Calculated gap between filled and empty levels and maximum atomic spin moment across point defects in crystals that contain hafnium

Below are calculated gap between filled and empty levels and maximum atomic spin moment for 7 point defects in crystals that contain hafnium. The calculations used PBE and ran in CP2K 2026.2. The atom positions and cell shapes come from an earlier relaxation with PBEsol.

```
crystal     crystal structure                                      defect  gap between filled and empty levels (eV)  max. spin moment of an atom (μB)
Zr3HfO8                  Pmm2            F interstitial, cell of 25 atoms                                      0.00                               0.1
HfGe5N8                   I-4                  In-doped, cell of 28 atoms                                      0.00                               0.1
Hf2Si3C5                 P3m1                   B-doped, cell of 30 atoms                                      0.00                               0.3
HfTiO4                   P2/c                                      25% Bi                                      0.18                               0.3
ZrHfGeSnO8                I-4            H interstitial, cell of 25 atoms                                      1.13                               0.7
ZrHf3O8                 P-42m  Hf vacancy (site 2 of 2), cell of 23 atoms                                      0.42                               0.8
HfGeO4                 Pmn2_1                   V-doped, cell of 24 atoms                                      0.29                               1.0
```

In most cases, the crystal with the larger maximum atomic spin moment also has the larger gap between filled and empty levels. Not every crystal fits. V-doped HfGeO4 has a larger maximum atomic spin moment than the H interstitial in ZrHfGeSnO8, 1.0 μB against 0.7 μB. Yet its gap between filled and empty levels is smaller, 0.29 eV against 1.13 eV.